Below are the elastic constant C13, elastic constant C11 and mean nearest-neighbour distance of 10 crystals of space group R3m that contain nitrogen, as calculated using MACE-MPA-0 in MACE.

```
crystal     C13 (GPa)  C11 (GPa)  mean nearest-neighbour distance (Å)
Sc3AlGaN5        89.4      412.9                                 2.17
Y2Sc2GaN5        90.2      328.2                                 2.30
TiMoN           151.0      320.0                                 2.08
TaWCN           242.7      300.1                                 2.14
ZrMoSiN          86.7      194.0                                 2.29
ZnAlSeN          69.7      146.1                                 2.10
AlIn3SbN3        76.2      139.4                                 2.12
BaHfN2           35.5      138.3                                 2.16
Ga7SbAs3N3       57.1       89.7                                 2.18
CaAsCN           36.1       48.8                                 1.71
```

Of the crystals listed, TaWCN has the highest elastic constant C13 (242.7 GPa) and BaHfN2 the lowest (35.5 GPa). Crystals whose elastic constant C13 is higher mostly show a higher elastic constant C11 as well. This does not hold for every pair. TaWCN has the higher elastic constant C13 (242.7 GPa against 89.4 GPa for Sc3AlGaN5), yet its elastic constant C11 is lower: 300.1 GPa against 412.9 GPa.

Whether each of these crystals can actually be prepared is not shown by such calculations, and some of them are purely hypothetical.